# Density, formation energy and volume per atom of crystals that contain boron

The table covers 19 crystals that contain boron. Its columns give the density, formation energy and volume per atom, computed with PBEsol in VASP. Mean atomic mass comes from the chemical formula alone. No calculation was needed for it.

| crystal | mean atomic mass (u) | density (g/cm³) | formation energy (eV/atom) | volume per atom (Å³) |
|---|---|---|---|---|
| MgSc3B8 (P6/mmm) | 20.5 | 3.5 | −0.695 | 9.757 |
| AlGa2BP3N (Pm) | 35.5 | 3.8 | −0.393 | 15.524 |
| InBSBr4 (F-43m) | 68.2 | 3.9 | −0.005 | 29.114 |
| Al2NiB6 (C2/m) | 19.7 | 4.0 | −0.054 | 8.170 |
| Al2InBN4 (P3m1) | 29.5 | 4.6 | −0.721 | 10.530 |
| YGa3B3 (R3m) | 47.2 | 4.7 | 0.193 | 16.784 |
| AlGa2BAs4 (P3m1) | 59.6 | 4.8 | −0.103 | 20.445 |
| Al3Ga4BAs4N4 (P3m1) | 45.4 | 4.8 | −0.234 | 15.550 |
| K3Ta2NbB2O12 (Amm2) | 39.3 | 5.0 | −2.687 | 13.131 |
| Y2Sc2BN5 (R3m) | 34.9 | 5.2 | −1.185 | 11.224 |
| GaB3As2N2 (P3m1) | 35.0 | 5.2 | −0.039 | 11.172 |
| GaBTeO2 (Cc) | 48.0 | 5.4 | −1.202 | 14.875 |
| Al2Ga3In4BSb10 (C2) | 97.5 | 5.4 | 0.011 | 29.741 |
| CeLuB6C6 (R3m) | 32.3 | 5.7 | −0.058 | 9.355 |
| Ga3InB2N6 (P3m1) | 35.8 | 5.9 | −0.330 | 10.145 |
| CeBC (I4mm) | 54.3 | 5.9 | 0.148 | 15.185 |
| ZrAg3B2 (P6/mmm) | 72.7 | 8.6 | 0.481 | 14.087 |
| ZrHf2B2C (P3m1) | 80.3 | 10.0 | −0.619 | 13.373 |
| Hf3NbB8 (P6/mmm) | 59.6 | 10.3 | −1.020 | 9.559 |

Crystals with a larger volume per atom tend to have a higher mean atomic mass as well. The rule is not strict. AlGa2BP3N is an exception. Its volume per atom is larger than that of Hf3NbB8 (15.524 Å³ against 9.559 Å³). Yet its mean atomic mass is lower: 35.5 u against 59.6 u. Another counter-example is YGa3B3 compared with ZrHf2B2C. The larger volume per atom belongs to YGa3B3, with 16.784 Å³ against 13.373 Å³. Even so, YGa3B3 has a mean atomic mass of 47.2 u, which is lower than the 80.3 u of ZrHf2B2C.